For 19 crystals that contain oxygen, I calculated the minimum direct gap and volume per atom with PBEsol as implemented in VASP. The results are collected in the following table.

```
crystal             minimum direct gap (eV)  volume per atom (Å³)
CrIn2O6 (P-31m)                       0.627                 11.16
Si2GeSnO8 (P-4m2)                     3.384                 20.57
GaCuSiO4 (C2/m)                       0.212                 10.18
CdAl2O4 (Cmcm)                        2.826                  9.52
SrSnO3 (P3m1)                         1.019                 13.71
Y2O3 (C2/m)                           4.179                 13.48
SrLaGaO4 (I4mm)                       3.493                 13.16
Sr2ScNbO6 (Amm2)                      1.667                 13.26
ZrHfO4 (P-42_1m)                      3.752                 12.53
LaOF (R-3m)                           4.242                 15.52
HfSn3O8 (I-42m)                       1.908                 11.31
TiSi2GeO8 (P3)                        4.489                 17.89
AlSbO4 (I-4)                          3.153                 19.12
RbO (P6_3/mmc)                        2.245                 20.52
SrCaTi2O6 (R3m)                       2.139                 11.69
NaAlH2CO5 (Imma)                      5.166                  9.68
Mg2Cd3O5 (R3m)                        0.297                 14.45
Ca2InSbO6 (P4/mmm)                    2.176                 13.27
ZrHfPb2O6 (Pm)                        2.800                 14.27
```

In this set, the minimum direct gap is largest for NaAlH2CO5 and smallest for GaCuSiO4. I could not identify a clear trend linking the volumes per atom to the minimum direct gaps in this set. Separating the 3 crystals that contain aluminium from the rest gives mean minimum direct gaps of 3.715 eV and 2.414 eV, respectively. Although their volumes per atom are almost equal, at 13.71 Å³ for SrSnO3 and 13.48 Å³ for Y2O3, the minimum direct gap differs clearly: 1.019 eV against 4.179 eV.